**Values of defect formation energy and maximum gap near the Fermi level calculated for point defects in crystals that contain tellurium**

The 8 point defects in crystals that contain tellurium in the table were treated with r2SCAN in GPAW 26.7.0, and their defect formation energy and maximum gap near the Fermi level are given as calculated.

| crystal | crystal structure | defect | defect formation energy (eV) | max. gap near the Fermi level (eV) |
|---|---|---|---|---|
| Sb4Te3Se3 | C2/m | Se-on-Te antisite (6-fold site), cell of 30 atoms | -0.319 | 0.28 |
| BiSbTe2Se | – | Te vacancy (site 4 of 4), sheet, cell of 19 atoms | 1.310 | 0.44 |
| Cd4Te2SeS | R3m | S-on-Se antisite, cell of 32 atoms | -0.005 | 0.46 |
| MgHgTe2 | R3m | Hg interstitial, cell of 29 atoms | 1.304 | 0.55 |
| InTlTe2 | I4/mcm | Te interstitial, cell of 33 atoms | 1.667 | 0.58 |
| Zn4Te3Se | Amm2 | Te-on-Se antisite, cell of 32 atoms | 0.370 | 1.42 |
| Mg2Cd3Te5 | R3m | Te vacancy (site 2 of 5), cell of 29 atoms | 3.626 | 1.44 |
| ZnTe | zinc blende | Te vacancy, cell of 31 atoms | 3.498 | 1.95 |

Crystals with a higher defect formation energy tend to have a larger maximum gap near the Fermi level as well. The Te vacancy in BiSbTe2Se is an exception: its defect formation energy is higher than that of the Te-on-Se antisite in Zn4Te3Se (1.310 eV against 0.370 eV), yet its maximum gap near the Fermi level is smaller (0.44 eV against 1.42 eV). Among these crystals, the maximum gap near the Fermi level is largest for the Te vacancy in ZnTe (1.95 eV) and smallest for the Se-on-Te antisite in Sb4Te3Se3 (0.28 eV).

Each defect is neutral, and its energy counts atoms as exchanged with the pure elements.